The table lists the band gap, static permittivity and mean nearest-neighbour distance of 12 crystals of three elements, calculated with r2SCAN in the unnamed plane-wave code. The column of mean atomic masses follows from the formulas and requires no calculation of the crystals.

\begin{tabular}{lrrrr}
\hline
crystal & mean atomic mass (u) & band gap (eV) & static relative permittivity & mean nearest-neighbour distance (Å) \\
\hline
NaLi3F4 (Pm-3m) & 14.98 & 8.947 & 19.4 & 2.10 \\
Mg3ZnS4 (P-43m) & 33.32 & 3.578 & 6.8 & 2.39 \\
MgZn4O5 (Imm2) & 36.58 & 1.561 & 8.2 & 1.97 \\
Al2CdSe4 (I-4) & 68.89 & 2.653 & 8.4 & 2.44 \\
MgZnO2 (P-4m2) & 30.42 & 2.516 & 7.0 & 1.97 \\
ScAlN2 (Pna2\_1) & 24.99 & 3.420 & 11.9 & 1.93 \\
HfSi4C5 (I-4) & 35.09 & 2.117 & 12.7 & 1.92 \\
Mg4Te3Se (Pm) & 69.87 & 2.706 & 7.3 & 2.69 \\
BaTiF6 (R-3m) & 37.40 & 5.049 & 10.5 & 1.99 \\
MgGa2Se4 (I-4) & 68.52 & 2.481 & 8.7 & 2.44 \\
Al2GaP3 (P3m1) & 36.10 & 1.875 & 10.1 & 2.37 \\
LiBiS2 (R-3m) & 70.01 & 1.765 & 182.9 & 2.76 \\
\hline
\end{tabular}

The data give no indication of a systematic dependence of the static permittivity on the mean nearest-neighbour distance. Of the crystals in the table, LiBiS2 has the highest static permittivity (182.9) and Mg3ZnS4 the lowest static permittivity (6.8).